Here 11 crystals of space group P-3m1 are compared by their formation energy and Fermi velocity, each value calculated with WC as implemented in SIESTA.

| crystal | formation energy (eV/atom) | mean Fermi velocity (×10⁵ m/s) |
|---|---|---|
| AuPdSn2 | -0.3262 | 9.4 |
| LiTiS2 | -1.6697 | 3.8 |
| CuPdSb2 | -0.1799 | 7.8 |
| InAuSn2 | -0.0542 | 9.4 |
| TiCuS2 | -1.1059 | 3.5 |
| AlAuSn2 | -0.0949 | 7.3 |
| AuSn2Bi | -0.0231 | 9.6 |
| CoNi2 | -0.0054 | 3.1 |
| CuAuSn2 | -0.0686 | 11.5 |
| InAgSn2 | 0.0524 | 9.0 |
| InCuSn2 | 0.0421 | 9.1 |

Plotted against each other, Fermi velocity and formation energy would show no clear trend in this table. Among the crystals, 7 contain tin. Their mean Fermi velocity is 9.3 ×10⁵ m/s, while that of the others is 4.5 ×10⁵ m/s.